For 9 films that contain nitrogen, ionisation energy, electron affinity and minimum direct gap were calculated with TPSS in VASP 6.6.1 and are tabulated below. Structures were relaxed beforehand with PBEsol.

| crystal | crystal structure | film | ionisation energy (eV) | electron affinity (eV) | minimum direct gap (eV) |
|---|---|---|---|---|---|
| LuN(001) | rock salt | 7.0 Å | 3.2 | 2.83 | 0.33 |
| Sc2AlN3(100) | Cmc2_1 | 16.0 Å | 2.6 | 1.56 | 1.03 |
| YN(110) | rock salt | 6.9 Å | 2.7 | 1.66 | 1.08 |
| Al2PN(11-20) | R3m | 6.9 Å | 5.3 | 3.75 | 1.56 |
| ScAlGaN3(110) | I4mm | 8.6 Å | 4.1 | 2.37 | 1.68 |
| AlBN2(010) | Pmc2_1 | 5.0 Å | 5.1 | 3.15 | 1.99 |
| MgSiN2(100) | Pna2_1 | 13.2 Å | 4.8 | 2.36 | 2.49 |
| AlN(10-10) | wurtzite | 5.4 Å | 5.7 | 2.95 | 2.84 |
| BN(11-20) | wurtzite | 12.7 Å | 6.7 | 2.50 | 4.43 |

Where the minimum direct gap is larger, the ionisation energy is usually higher too. This does not hold for MgSiN2(100) and Al2PN(11-20). Although MgSiN2(100) has the larger minimum direct gap (2.49 eV against 1.56 eV), its ionisation energy of 4.8 eV is lower than the 5.3 eV of Al2PN(11-20). The highest ionisation energy belongs to BN(11-20) (6.7 eV), the lowest to Sc2AlN3(100) (2.6 eV).